Calculated band gaps for crystals of space group P3m1 that contain nitrogen

For 10 crystals of space group P3m1 that contain nitrogen, the band gaps were calculated with SCAN in GPAW, and the results are collected below. Before these calculations, the structures were relaxed with PBEsol, which is not the method used for the values themselves. The mean atomic mass in the table is not a result of the calculations but follows directly from the formula.

```
crystal   mean atomic mass (u)  band gap (eV)
Ga3P2N                   47.52           0.00
BSbN2                    40.15           0.00
ScGaInN3                 45.25           2.06
AlBN2                    16.45           4.80
InAlN2                   42.45           1.32
ScAlN2                   24.99           3.67
GaInAsN                  68.37           0.00
AlGaPN                   35.42           0.00
Al2GaN3                  27.62           3.55
GaIn2BN4                 45.78           0.69
```

If we separate the 5 crystals that contain aluminium from the rest, their mean band gap is 2.67 eV, compared with 0.55 eV for the rest. Crystals with a higher mean atomic mass tend to have a smaller band gap. ScGaInN3 and AlGaPN provide a counterexample. The mean atomic mass of ScGaInN3 is higher (45.25 u against 35.42 u), but the band gap of ScGaInN3 is larger (2.06 eV against 0.00 eV). GaIn2BN4 and BSbN2 also go against the tendency. With 45.78 u for GaIn2BN4 and 40.15 u for BSbN2, GaIn2BN4 has the higher mean atomic mass, and yet its band gap of 0.69 eV is larger than that of BSbN2 at 0.00 eV.